**Data set: formation energy and volume per atom of crystals that contain tantalum**

Included here are 8 crystals that contain tantalum, each with its formation energy and volume per atom. The calculations were carried out in VASP at the r2SCAN-L level.

| crystal | structure | formation energy (eV/atom) | volume per atom (Å³) |
|---|---|---|---|
| Ta3Pd | Pm-3n | -0.120 | 17.4 |
| Ta3Ir | Pm-3n | -0.478 | 17.2 |
| TaPt4 | I4/m | -0.538 | 15.9 |
| TaAl5 | R32 | -0.200 | 15.8 |
| ZrTa2SiC4 | P3m1 | -0.110 | 13.7 |
| TaNbN | P4/nmm | -0.783 | 13.2 |
| TaC | rock salt | -0.679 | 11.2 |
| TiTa3N4 | P-6m2 | -1.201 | 10.7 |

- The largest volume per atom in the table belongs to Ta3Pd (17.4 Å³), and the smallest to TiTa3N4 (10.7 Å³).
- On the whole, formation energy and volume per atom rise together: where the formation energy is higher, the volume per atom tends to be larger as well.
- The trend does not hold for ZrTa2SiC4 and Ta3Ir. Although ZrTa2SiC4 has the higher formation energy of the two (-0.110 eV/atom versus -0.478 eV/atom), its volume per atom of 13.7 Å³ is smaller than that of Ta3Ir (17.2 Å³).